For 13 crystals that contain silicon, the table gives the formation energy and density calculated with r2SCAN in VASP 6.6.1.

| crystal | formation energy (eV/atom) | density (g/cm³) |
|---|---|---|
| HfTi7Si8 (Pm) | -0.7983 | 5.09 |
| SiSn3 (P-6m2) | 0.1222 | 5.12 |
| Zn4Si3GeN8 (P-4) | -0.8368 | 5.24 |
| CoNiPd2Si8 (Pmmm) | -0.2755 | 5.41 |
| Zr2SiC (Pmmn) | -0.7640 | 5.68 |
| Si4Ge3Pb2C3 (P3m1) | 0.6078 | 5.80 |
| Mo3Si4Ge2 (C2) | -0.2802 | 7.25 |
| HfMoSi4 (Cmme) | -0.3341 | 7.28 |
| CoNi3Si2Ge2 (Pmm2) | -0.2348 | 7.54 |
| HfSiO4 (R-3m) | -2.7020 | 8.11 |
| TiTa2WSi4Ge4 (C222) | -0.2192 | 9.17 |
| TaWSi4 (P4/nmm) | -0.3352 | 9.47 |
| TaW3Si8 (P2/m) | -0.3139 | 9.68 |

For this set of crystals, formation energy and density vary without any clear connection. The formation energy of HfMoSi4 is -0.3341 eV/atom, close to the -0.3352 eV/atom of TaWSi4, yet the density is 7.28 g/cm³ against 9.47 g/cm³.

Density averages 9.44 g/cm³ among the 3 crystals that contain tantalum and 6.25 g/cm³ among the others. Density ranges from 5.09 g/cm³ for HfTi7Si8 to 9.68 g/cm³ for TaW3Si8.